We calculate the band gaps of 13 crystals that contain gallium with PBE, using FLEUR MaX-R8.1, and collect the results in the table below. You do not need a calculation for the mean atomic mass, since the formula already gives it.

| crystal | band gap (eV) | mean atomic mass (u) |
|---|---|---|
| GaAuBi2 (P4/mmm) | 0.0 | 171.16 |
| GaIn2AsP2 (P3m1) | 0.2 | 72.71 |
| Ga3InSbP3 (R3m) | 0.2 | 67.33 |
| BaSrAl4Ga4 (C2/m) | 0.0 | 61.18 |
| GaIn3N4 (P-43m) | 0.0 | 58.78 |
| GaCuS2 (I-42d) | 0.6 | 49.35 |
| AlGaIn2N4 (P3m1) | 0.6 | 47.80 |
| YGaN2 (I4_1/amd) | 1.7 | 46.66 |
| Al2GaInP4 (P-42m) | 1.4 | 45.30 |
| ScAlGa2N4 (R3m) | 1.3 | 33.43 |
| AlGaO3 (cubic perovskite) | 0.0 | 28.94 |
| ScAl2GaN4 (P3m1) | 2.9 | 28.08 |
| Li2AlGaO4 (C2/m) | 4.6 | 21.82 |

The mean atomic mass and the band gap mostly move in opposite directions: where the mean atomic mass is higher, the band gap is usually smaller. Compare GaCuS2 and AlGaO3: the mean atomic mass is 49.35 u for GaCuS2 and 28.94 u for AlGaO3, while the band gap is 0.6 eV and 0.0 eV. So GaCuS2 has the higher mean atomic mass but a larger band gap. You find a further exception in GaIn2AsP2 and GaIn3N4. Although GaIn2AsP2 has the higher mean atomic mass, 72.71 u compared with 58.78 u for GaIn3N4, its band gap of 0.2 eV is larger than the 0.0 eV of GaIn3N4.

As a rule, PBE gives band gaps below the measured ones.